Using CP2K at the PBEsol level, we calculated the effective electron mass, band gap and effective hole mass of 8 crystals that contain strontium. The results are tabulated below. These calculations start from structures that had already been relaxed with r2SCAN. The mean atomic mass is derived from the formula alone and is included for reference.

```
crystal     structure  electron mass (mₑ)  mean atomic mass (u)  band gap (eV)  hole mass (mₑ)
SrNiO3       P6_3/mmc                 1.2                  38.9          1.050            3.16
SrPtTeO6         P312                 2.3                  56.3          2.240            2.89
BaSrTe4O12       Amm2                 1.1                  51.5          1.882            2.05
Sr2ZrPbO6       Fm-3m                 0.4                  57.0          2.683            1.28
BaSrZrTiO6       Pmmm                 0.6                  46.0          2.199            1.21
BaSrHfTiO6       Pmmm                 0.6                  54.7          2.288            1.14
SrCaZr2O6       I-42m                 0.8                  40.6          3.729            0.99
Sr4As2O        I4/mmm                 0.2                  73.8          1.056            0.32
```

At 3.16 mₑ, the effective hole mass of SrNiO3 is the largest in the set. At the other end, Sr4As2O has an effective hole mass of 0.32 mₑ. Crystals with a larger effective hole mass generally have a larger effective electron mass as well, although the trend is not without exceptions. Compare Sr2ZrPbO6 with SrCaZr2O6: the former has the larger effective hole mass, at 1.28 mₑ against 0.99 mₑ, but its effective electron mass of 0.4 mₑ is smaller than the 0.8 mₑ of SrCaZr2O6.